Mean nearest-neighbour distance and net spin moment per atom across crystals that contain cobalt

We calculate the mean nearest-neighbour distance and net spin moment per atom of 12 crystals that contain cobalt with r2SCAN, using the unnamed code, and collect the results below.

```
crystal        structure  mean nearest-neighbour distance (Å)  net moment per atom (μB)
CoNiPt4           P4/mmm                                2.613                       0.8
AlCoCuRu            P4mm                                2.487                       0.5
Co2CuGe2            Pmma                                2.391                       0.2
GaCoCuRu            P4mm                                2.495                       0.6
Co5W                Amm2                                2.446                       1.2
Mn3AlCo4           Im-3m                                2.455                       1.5
MnCoNi4Pt2Mo8     I4/mmm                                2.615                       0.1
Ga4Co6GeSn3           C2                                2.458                       0.2
MgCd2CoO4             Cm                                2.034                       0.0
CaCo2Si4O12           C2                                1.690                       0.4
MgCd3Co2O6          P31m                                2.014                       0.5
Co8BC3              C2/m                                1.890                       0.5
```

At 1.5 μB, the net spin moment per atom of Mn3AlCo4 is the largest in the set. MgCd2CoO4 has the smallest, 0.0 μB. Across the table, the mean nearest-neighbour distance and the net spin moment per atom vary without a clear connection. Similar mean nearest-neighbour distances, 2.487 Å for AlCoCuRu and 2.455 Å for Mn3AlCo4, go with distinct net spin moments per atom, 0.5 μB and 1.5 μB.